# Results for crystals that contain oxygen, maximum zone-centre phonon frequency without LO shift, bulk modulus and transverse speed of sound

The table below gives the maximum zone-centre phonon frequency without LO shift, bulk modulus and transverse speed of sound of 10 crystals that contain oxygen, all calculated with PET-OMat-S in UPET.

| crystal | structure | max. phonon at Γ, no LO shift (cm⁻¹) | bulk modulus (GPa) | transverse speed of sound (km/s) |
|---|---|---|---|---|
| Li3Al2NiO6 | C2/m | 622.0 | 133.28 | 4.684 |
| BaZrAl2O6 | P4/mmm | 834.5 | 184.12 | 4.433 |
| La2AlFeO6 | Fm-3m | 743.3 | 164.59 | 4.036 |
| Ca2VPtO6 | C2/m | 717.4 | 152.12 | 3.501 |
| MgCdNi4O8 | I-4m2 | 663.4 | 129.29 | 3.034 |
| Mg2WGeO6 | R3 | 746.9 | 128.64 | 2.989 |
| ZnO | wurtzite | 512.5 | 123.67 | 2.829 |
| ScIn2Cu3O6 | C2/m | 642.6 | 122.93 | 2.820 |
| LuGaIn2O6 | P-6m2 | 657.2 | 150.96 | 2.788 |
| HfWO5 | Pmc2_1 | 968.1 | 46.03 | 2.257 |

- In most cases, the crystal with the higher bulk modulus also has the higher transverse speed of sound.
- Compare LuGaIn2O6 with Mg2WGeO6: bulk modulus 150.96 GPa against 128.64 GPa, transverse speed of sound 2.788 km/s against 2.989 km/s. The bulk modulus of LuGaIn2O6 is higher, and still its transverse speed of sound is lower.
- Likewise, the bulk modulus of La2AlFeO6 is higher than that of Li3Al2NiO6 (164.59 GPa and 133.28 GPa), yet its transverse speed of sound is lower, with 4.036 km/s for La2AlFeO6 and 4.684 km/s for Li3Al2NiO6.
- The 3 crystals that contain aluminium have a mean bulk modulus of 160.66 GPa. For the others the mean is 121.95 GPa.
- The bulk modulus ranges from 46.03 GPa for HfWO5 to 184.12 GPa for BaZrAl2O6.

Some of these crystals exist only on paper, and calculations like these do not tell whether all of them can be made.